**Table of formation energy, minimum direct gap and effective electron mass for crystals that contain aluminium**

For 13 crystals that contain aluminium, the formation energy, minimum direct gap and effective electron mass were calculated with PBE, using Quantum ESPRESSO 7.5, and are given below.

```
crystal,formation energy (eV/atom),minimum direct gap (eV),electron mass (mₑ)
AlAgMo2O8 (P2),-1.84,1.10,3.56
BaHfAl2O6 (Imm2),-2.90,3.94,1.47
BaTiAl2O6 (P4/mmm),-2.51,0.86,0.97
AlBO3 (R-3c),-2.69,5.97,0.85
AlInN2O8 (C2),-0.72,3.37,0.65
Sc2AlGaO6 (Cm),-2.87,3.71,0.46
MgAl4CdO8 (F-43m),-2.66,3.49,0.34
Al4As3P (R3m),-0.52,1.93,0.33
Li2AlAgN2 (Pmn2_1),-0.40,0.44,0.32
Y2ScAlN4 (R3m),-1.49,1.21,0.26
AlGa4InN6 (P3m1),-0.47,0.80,0.15
AlGa3InN5 (Cm),-0.50,1.24,0.15
Al3SbAs2 (I-4m2),-0.36,1.09,0.11
```

- Of the crystals in the table, AlBO3 had the largest minimum direct gap, at 5.97 eV, and Li2AlAgN2 the smallest, at 0.44 eV.
- Where the minimum direct gap was larger, the formation energy was usually lower.
- One counterexample was Al4As3P, whose minimum direct gap of 1.93 eV was larger than that of BaTiAl2O6, at 0.86 eV. Its formation energy, −0.52 eV/atom, was nevertheless higher than the −2.51 eV/atom found for BaTiAl2O6.
- Although AlAgMo2O8 and Al3SbAs2 were almost equal in minimum direct gap (1.10 eV and 1.09 eV), their formation energy was not: −1.84 eV/atom for AlAgMo2O8 and −0.36 eV/atom for Al3SbAs2.